# Density and mean nearest-neighbour distance across crystals of space group Ama2

Take 9 crystals of space group Ama2. Their density and mean nearest-neighbour distance, as listed below, were obtained from PBEsol calculations in GPAW. The mean atomic mass is not a calculated result. It follows directly from the formula.

| crystal | mean atomic mass (u) | density (g/cm³) | mean nearest-neighbour distance (Å) |
|---|---|---|---|
| CuGeP2 | 49.53 | 4.4 | 2.26 |
| Ga2CdS4 | 54.30 | 4.0 | 2.31 |
| NbCr2Ga | 66.66 | 8.2 | 2.43 |
| In2CdS4 | 67.18 | 4.4 | 2.46 |
| ZnCu2GeSe4 | 72.62 | 5.6 | 2.39 |
| Ni2CuSn | 74.91 | 9.7 | 2.53 |
| TaTlCu2S4 | 80.08 | 5.9 | 2.40 |
| CsAg2Br2Cl | 90.65 | 4.7 | 2.78 |
| Ag2AuSn | 132.85 | 12.0 | 2.90 |

The mean atomic mass and the mean nearest-neighbour distance tend to move together. A higher mean atomic mass usually comes with a larger mean nearest-neighbour distance. There can be exceptions. ZnCu2GeSe4 and NbCr2Ga break the pattern. The mean atomic mass of ZnCu2GeSe4 is higher: 72.62 u against 66.66 u. But its mean nearest-neighbour distance is smaller: 2.39 Å against 2.43 Å.

Likewise for TaTlCu2S4 compared with In2CdS4. The higher mean atomic mass belongs to TaTlCu2S4, with 80.08 u against 67.18 u. Its mean nearest-neighbour distance should then follow the tendency. Instead it is smaller, with 2.40 Å against 2.46 Å for In2CdS4. In the table, Ag2AuSn has the largest mean nearest-neighbour distance. That value is 2.90 Å. At the other end sits CuGeP2, with 2.26 Å.